### Computed formation energy, volume per atom and elastic constant C12 for a set of crystals of three elements

Using GPAW 26.7.0 at the PBE level, we calculated the formation energy, volume per atom and elastic constant C12 of 14 crystals of three elements. The results are tabulated below.

```
crystal      structure  formation energy (eV/atom)  volume per atom (Å³)  C12 (GPa)
GaAlAs2           P3m1                     −0.4060                 23.78       42.7
LiInS2           I-42d                     −0.9617                 23.37       28.8
ZnIn2Ag        Heusler                      0.0940                 21.79       50.5
Ge2SeS          P4/mmm                     −0.2078                 21.35       54.8
Mg2ZnAg        Heusler                     −0.1590                 18.22       52.7
Al3P2N            P3m1                     −0.5772                 17.25       65.9
ZrCoAs    half-Heusler                     −0.8807                 16.57       92.8
NbNiSi    half-Heusler                     −0.3912                 15.18      133.9
GaB2P3            P3m1                     −0.1637                 14.69       47.9
NbGaC2          P6_3mc                      0.3123                 13.88      124.8
LiRu2W         Heusler                     −0.0296                 13.77      165.0
CaSb2O6          Fm-3m                     −1.6009                 13.44       56.2
Al3NiCu2         P-3m1                     −0.3515                 12.88       96.3
YSc2N3           P-3m1                     −1.8016                 12.50       94.4
```

Of the crystals listed, LiRu2W has the highest elastic constant C12 (165.0 GPa) and LiInS2 the lowest (28.8 GPa). As a rule, though not in every case, the volume per atom is smaller where the elastic constant C12 is higher. NbNiSi and CaSb2O6 go against this tendency. NbNiSi has the higher elastic constant C12 (133.9 GPa against 56.2 GPa), yet its volume per atom is larger (15.18 Å³ against 13.44 Å³). Another such case is Ge2SeS. Its elastic constant C12 is higher than that of GaB2P3 (54.8 GPa and 47.9 GPa respectively), yet its volume per atom is larger (21.35 Å³ as opposed to 14.69 Å³).